Computed band gap and electron affinity of films that contain oxygen

For 12 films that contain oxygen, the table gives the band gap and electron affinity as calculated with LDA. The calculations were run in Quantum ESPRESSO. I should mention that the geometries were relaxed with PBEsol before these calculations were done.

| crystal | crystal structure | film | band gap (eV) | electron affinity (eV) |
|---|---|---|---|---|
| NbNO(001) | P2_1/c | 10.2 Å | 1.539 | 5.6 |
| BaZnO2(10-10) | P3_121 | 17.0 Å | 1.963 | 2.6 |
| CsSbO2(001) | C2/c | 4.7 Å | 2.429 | 2.2 |
| ScAlSi2O7(001) | – | 9 Å, Sc at the surface | 2.452 | 1.2 |
| NaYSO(11-20) | P3m1 | 8.5 Å | 2.709 | 2.4 |
| MgSiO3(001) | C2/c | 7.4 Å | 3.046 | 3.2 |
| SiGeO4(110) | I4_1md | 4.3 Å | 3.123 | 5.8 |
| RbTcO4(001) | I4_1/a | 6.5 Å | 3.625 | 4.1 |
| ScAlMgO4(11-20) | R3m | 8.1 Å | 3.643 | 2.4 |
| HfO2(100) | rutile | 9.6 Å | 4.161 | 3.8 |
| YOF(0001) | R-3m | 6.3 Å | 4.686 | 2.0 |
| Al2Si2O7(001) | – | 9 Å, Al at the surface | 4.730 | 2.5 |

The smallest band gap belongs to NbNO(001), at 1.539 eV. The largest belongs to Al2Si2O7(001), at 4.730 eV. In this table, the electron affinity and the band gap are not related in any clear way.